## Computed elastic constant C12 and formation energy for crystals that contain antimony

For 6 crystals that contain antimony, the elastic constant C12 and formation energy given here were obtained from AM05 calculations carried out with SIESTA.

| crystal | structure | C12 (GPa) | formation energy (eV/atom) |
|---|---|---|---|
| InCu2Sb | P-6m2 | 86.7 | 0.068 |
| SnSb | rock salt | 17.7 | -0.013 |
| In4Sb3P | P-43m | 34.3 | -0.106 |
| AlGaIn2Sb4 | P-42m | 31.5 | -0.106 |
| GaIn2Sb3 | P3m1 | 27.1 | -0.107 |
| AlGaSbAs | P3m1 | 39.0 | -0.231 |

At one end of the range stands InCu2Sb, whose formation energy of 0.068 eV/atom is the highest in the table, and at the other end AlGaSbAs, with -0.231 eV/atom. The values give no clear sign that the elastic constant C12 depends on the formation energy here.